# Density and volume per atom across crystals that contain scandium

This section reports the density and volume per atom of 16 crystals that contain scandium. The values were computed at the SevenNet-l3i5 level using SevenNet 0.13.0. The mean atomic mass is determined by the formula and does not depend on the calculations.

```
crystal                    density (g/cm³)  mean atomic mass (u)  volume per atom (Å³)
ScTaInC (P3m1)                       8.707                  88.2                 16.82
ScInBi2O6 (R3)                       7.745                  67.4                 14.45
ScHf3Al12 (P4mm)                     5.423                  56.5                 17.31
La3ScO6 (P3m1)                       6.032                  55.8                 15.35
ScZn (CsCl type)                     4.875                  55.2                 18.79
YSc2In2N5 (Imm2)                     6.183                  47.8                 12.85
LaScO3 (cubic perovskite)            5.684                  46.4                 13.55
Sc2AlIn3N6 (P2/m)                    6.386                  45.4                 11.82
BaSc2ZrO6 (I-42m)                    5.181                  41.4                 13.28
Sc3InN4 (Cmmm)                       5.309                  38.2                 11.95
Sc4SeS2O3 (C2)                       3.723                  37.1                 16.55
Sc4InN5 (C2/m)                       5.123                  36.5                 11.82
YSc4GaN6 (P2/m)                      4.937                  35.2                 11.84
ScInSiGeO7 (C2)                      4.449                  33.9                 12.64
Sc2Al2InN5 (R-3m)                    5.144                  32.9                 10.61
YScAl2O6 (P-3m1)                     4.165                  28.4                 11.31
```

Crystals with a larger volume per atom tend to have a higher mean atomic mass as well. Sc4SeS2O3 and YSc2In2N5 run against this tendency. Sc4SeS2O3 has the larger volume per atom (16.55 Å³ against 12.85 Å³), yet its mean atomic mass is lower (37.1 u against 47.8 u). ScInSiGeO7 and Sc2AlIn3N6 likewise do not follow the tendency. With 12.64 Å³, ScInSiGeO7 has a larger volume per atom than Sc2AlIn3N6, which reaches 11.82 Å³. The mean atomic mass of ScInSiGeO7 is nonetheless lower, at 33.9 u against 45.4 u. Among the 6 entries that contain nitrogen, the mean volume per atom is 11.81 Å³. Among the other entries, it is 15.00 Å³. The volume per atom ranges from 10.61 Å³ for Sc2Al2InN5 to 18.79 Å³ for ScZn.